Here you will find calculated values of the effective electron mass, minimum direct gap and volume per atom for 15 crystals of space group R-3m that contain oxygen. The calculations were done with r2SCAN in VASP 6.6.1.

```
crystal     electron mass (mₑ)  minimum direct gap (eV)  volume per atom (Å³)
Zn2AlIn3O8               0.245                      2.3                 11.95
Zn2Ga3InO8               0.245                      2.7                 10.98
NaTlO2                   0.256                      1.2                 13.40
Sn2SeO3                  0.276                      2.2                 17.11
Al2CO                    0.306                      1.2                  9.87
InAgO2                   0.315                      1.5                 14.81
Mg3ZnO4                  0.372                      4.1                  9.37
Mg2Sc3GaO8               0.414                      4.4                 11.60
Rb2PbSeSO6               0.486                      3.7                 18.33
MgGeO2                   0.520                      1.9                 11.28
Rb2CdSe2O6               0.663                      4.7                 17.23
K2CdSe2O6                0.679                      4.7                 16.19
Na2CdSe2O6               0.685                      4.4                 14.63
K2CaC2O6                 0.864                      5.1                 13.73
TiGeO4                   3.388                      4.5                 22.63
```

The effective electron mass and the minimum direct gap tend to go together in this table: a larger effective electron mass usually comes with a larger minimum direct gap. Compare InAgO2 with Zn2Ga3InO8. Although InAgO2 has the larger effective electron mass (0.315 mₑ, against 0.245 mₑ for Zn2Ga3InO8), its minimum direct gap of 1.5 eV is smaller than the 2.7 eV of Zn2Ga3InO8.

The same kind of exception appears for Al2CO and Zn2AlIn3O8. Although Al2CO has the larger effective electron mass, with 0.306 mₑ against 0.245 mₑ, the minimum direct gap of Al2CO is smaller, at 1.2 eV compared with 2.3 eV for Zn2AlIn3O8. The series Na2CdSe2O6 0.685 mₑ, K2CdSe2O6 0.679 mₑ, Rb2CdSe2O6 0.663 mₑ replaces one element by the next heavier member of its group each time. The effective electron mass decreases at each step. Some of these crystals exist only on paper, and calculations of this kind do not show which of them can be made.